# Table of mean nearest-neighbour distance, elastic constant C11 and formation energy, crystals of space group P3m1

The table holds calculated mean nearest-neighbour distance, elastic constant C11 and formation energy of 8 crystals of space group P3m1. Method: PET-OMat-S+D3(BJ). Program: UPET 0.3.1.

| crystal | mean nearest-neighbour distance (Å) | C11 (GPa) | formation energy (eV/atom) |
|---|---|---|---|
| BaBeS2 | 2.326 | 33.43 | -1.04 |
| In2SbP | 2.634 | 75.57 | -0.05 |
| In2TeS | 2.702 | 59.03 | -0.40 |
| BaBeTe2 | 2.661 | 33.60 | -0.55 |
| BaBeSe2 | 2.452 | 34.13 | -0.85 |
| GeSn4Se5S5 | 2.621 | 112.51 | -0.39 |
| Ca2SbI | 3.074 | 44.24 | -1.33 |
| Al2TeSe | 2.552 | 76.58 | -0.43 |

The elastic constant C11 is highest for GeSn4Se5S5 (112.51 GPa) and lowest for BaBeS2 (33.43 GPa). A higher formation energy mostly goes with a higher elastic constant C11. Compare BaBeTe2 and Ca2SbI. For BaBeTe2, the formation energy is -0.55 eV/atom, for Ca2SbI it is -1.33 eV/atom. So the formation energy of BaBeTe2 is higher. But the elastic constant C11 of BaBeTe2, 33.60 GPa, is lower than that of Ca2SbI, 44.24 GPa. Going down the group, the elastic constant C11 changes direction: BaBeS2 33.43 GPa, BaBeSe2 34.13 GPa, BaBeTe2 33.60 GPa.